Here we look at 14 films that contain oxygen. Their band gap, ionisation energy and electron affinity were calculated in VASP with LDA, and the table below shows the results. The structures entering these calculations come from an earlier relaxation with PBE.

| crystal | crystal structure | film | band gap (eV) | ionisation energy (eV) | electron affinity (eV) |
|---|---|---|---|---|---|
| NaYO2(11-20) | R-3m | 5.1 Å | 1.9 | 4.18 | 2.3 |
| Cu2O(111) | Pn-3m | 7.5 Å | 0.5 | 5.27 | 4.7 |
| CdPdO2(110) | Pmna | 5.3 Å | 0.6 | 5.51 | 4.9 |
| ZnO(10-10) | wurtzite | 5.7 Å | 1.3 | 6.27 | 5.0 |
| ZrHfO4(010) | P2_1/m | 7.2 Å | 3.5 | 6.33 | 2.9 |
| Sr2ZrTiO6(100) | I4/m | 11.4 Å | 2.8 | 6.40 | 3.6 |
| MgSiO3(11-20) | R3c | 4.9 Å | 3.1 | 6.64 | 3.5 |
| Li2Nb2SO5(10-11) | – | 9 Å, S at the surface | 2.4 | 7.16 | 4.8 |
| LaNbO4(001) | I4_1/a | 11.7 Å | 3.8 | 7.22 | 3.4 |
| ZrO2(001) | P2_1/c | 5.3 Å | 3.8 | 7.39 | 3.6 |
| HfO2(100) | Pca2_1 | 10.5 Å | 3.9 | 7.40 | 3.5 |
| NbVO5(010) | Cm | 5.6 Å | 2.0 | 7.49 | 5.5 |
| SiGeO4(010) | Cmmm | 6.2 Å | 2.2 | 8.31 | 6.1 |
| CO2(100) | P4_12_12 | 8.2 Å | 4.9 | 9.65 | 4.7 |

Of all the crystals here, CO2(100) has the largest band gap (4.9 eV), while Cu2O(111) has the smallest (0.5 eV). If you plot the band gap against the ionisation energy, most points follow a rising trend, so a higher ionisation energy usually means a larger band gap. Not every pair follows the trend. Compare NbVO5(010) and ZrHfO4(010): the ionisation energy is 7.49 eV for NbVO5(010) and 6.33 eV for ZrHfO4(010), while the band gap is 2.0 eV and 3.5 eV, so here the band gap is smaller for the crystal whose ionisation energy is higher. With ionisation energies of 7.40 eV and 7.49 eV, HfO2(100) and NbVO5(010) are practically alike in this respect, but their band gaps of 3.9 eV and 2.0 eV are clearly apart.